# Computed minimum direct gap, density and mean nearest-neighbour distance for crystals of three elements

Using SIESTA 5.4.2 at the PBEsol+D3(BJ) level, the minimum direct gap, density and mean nearest-neighbour distance were worked out for 14 crystals of three elements, as the table shows. The mean atomic mass in the table was not a result of the calculations. It followed directly from the chemical formula.

| crystal | structure | mean atomic mass (u) | minimum direct gap (eV) | density (g/cm³) | mean nearest-neighbour distance (Å) |
|---|---|---|---|---|---|
| AlGa2As3 | P3m1 | 65 | 1.0 | 4.81 | 2.44 |
| Al3GaO6 | R3 | 25 | 4.8 | 4.65 | 1.87 |
| ZnGeP2 | I-42d | 50 | 1.3 | 4.23 | 2.33 |
| LiGaO2 | P4/mmm | 27 | 1.0 | 5.45 | 1.91 |
| Al2GaN3 | I-4m2 | 28 | 3.4 | 4.30 | 1.90 |
| AlInP2 | P-4m2 | 51 | 1.7 | 3.75 | 2.41 |
| Al2BP3 | Imm2 | 26 | 0.9 | 2.57 | 2.11 |
| MgZnO2 | P4/mmm | 30 | 3.0 | 5.39 | 2.11 |
| GaCuTe2 | I-42d | 97 | 0.5 | 6.13 | 2.55 |
| Ga2TeSe | R3m | 87 | 0.2 | 5.51 | 2.50 |
| Zn3SeS2 | Imm2 | 57 | 2.0 | 4.66 | 2.33 |
| LuOF | R-3m | 70 | 5.1 | 9.57 | 2.25 |
| Ga2AsP | R3m | 61 | 1.1 | 4.80 | 2.37 |
| LiZnAs | half-Heusler | 49 | 0.9 | 5.00 | 2.51 |

Broadly, the crystals with the larger mean nearest-neighbour distances were those with the smaller minimum direct gaps. One exception was AlInP2 compared with Al2BP3. Its mean nearest-neighbour distance was larger, at 2.41 Å versus 2.11 Å, but its minimum direct gap, at 1.7 eV, was larger than the 0.9 eV of Al2BP3.

The expected order also failed to hold for Zn3SeS2 and LiGaO2. It was Zn3SeS2 that had the larger mean nearest-neighbour distance, 2.33 Å against 1.91 Å, but the minimum direct gap of Zn3SeS2 was larger, 2.0 eV against 1.0 eV for LiGaO2. The mean nearest-neighbour distance hardly separated LiGaO2 from Al2GaN3 (1.91 Å against 1.90 Å). The minimum direct gap did, at 1.0 eV against 3.4 eV.